Using GPAW and PBEsol, I worked out the density of states near the Fermi level, mean nearest-neighbour distance and density of 10 crystals that contain sulfur. The results are gathered in the table. The mean atomic mass is not a result of the calculations. I read it off the formula. Calculations like these cannot tell us whether all of these crystals can actually be made, and some of them exist only on paper.

```
crystal,structure,mean atomic mass (u),DOS within 0.2 eV of the Fermi level (states/eV per atom),mean nearest-neighbour distance (Å),density (g/cm³)
Li8S,Immm,9.73,0.344,2.489,0.79
VSO,Pmn2_1,33.00,0.535,1.978,4.15
CaCd2S3,Cmmm,60.18,0.181,2.583,4.24
NaLiTa2S6,Cmmm,58.42,0.193,2.487,4.92
Cd2Sn2TeS3,P3m1,85.75,0.067,2.651,4.95
VS,NiAs type,41.50,0.739,2.361,5.34
As3Se2S,P-3m1,69.13,0.544,2.699,5.74
HfSeSN2,I-4m2,63.51,0.548,2.103,6.82
PtSnTe2S2,P2/m,105.52,0.243,2.533,7.27
Pd3Bi2S2,R-3m,114.48,0.447,2.489,9.41
```

Crystals with a higher density mostly turn out to have a higher mean atomic mass as well. VS and CaCd2S3 break the pattern. With 5.34 g/cm³, VS has the higher density (against 4.24 g/cm³ for CaCd2S3), while its mean atomic mass of 41.50 u is lower than the 60.18 u of CaCd2S3. The atoms of CaCd2S3 are heavier on average, yet it is less dense than VS. The reason is that they take up more room: 23.5 Å³ per atom against 12.9 Å³. Density is the mean atomic mass divided by the volume per atom, so the extra volume more than cancels the extra mass. Of all the crystals in the table, Pd3Bi2S2 has the highest density, 9.41 g/cm³. The lowest density, 0.79 g/cm³, belongs to Li8S.